### Calculated maximum gap near the Fermi level and maximum atomic spin moment for point defects in crystals that contain oxygen

Using SIESTA 5.4.2 with PBE, we computed the maximum gap near the Fermi level and maximum atomic spin moment of 11 point defects in crystals that contain oxygen. The table summarizes the results. All crystal structures used here come from an earlier relaxation with LDA.

```
crystal   crystal structure                                                                  defect  max. gap near the Fermi level (eV)  max. spin moment of an atom (μB)
Al2CoO4              spinel                                            Co vacancy, cell of 27 atoms                                 0.7                               2.9
HfO2               P4_2/nmc  Hf vacancy, +2.25% biaxial strain in the (001) plane, cell of 23 atoms                                 3.7                               0.6
MgAl2O4              spinel                                            Al vacancy, cell of 27 atoms                                 4.6                               0.4
Mg3Zn5O8               Amm2                              Mg vacancy (site 2 of 2), cell of 31 atoms                                 1.7                               0.4
ScIn3O6                  R3                                              Pb-doped, cell of 40 atoms                                 1.4                               0.2
Na2SO4                 Fddd                                                                   25% V                                 4.0                               0.2
ZrO2               P4_2/nmc                                              Bi-doped, cell of 24 atoms                                 2.8                               0.2
Al2O3                   R-3                                              Zn-doped, cell of 40 atoms                                 5.6                               0.1
CaZrO3                 P3m1      Lu-doped, +2% biaxial strain in the (0001) plane, cell of 30 atoms                                 3.5                               0.1
LiNbO3                  R3c                                              Zr-doped, cell of 40 atoms                                 3.4                               0.1
Ca2Pt3O8               R-3m                                            Ca vacancy, cell of 25 atoms                                 0.9                               0.0
```

No clear link between maximum atomic spin moment and maximum gap near the Fermi level appears in these data. Of all entries, Zn-doped Al2O3 has the largest maximum gap near the Fermi level, at 5.6 eV, and the Co vacancy in Al2CoO4 the smallest, at 0.7 eV.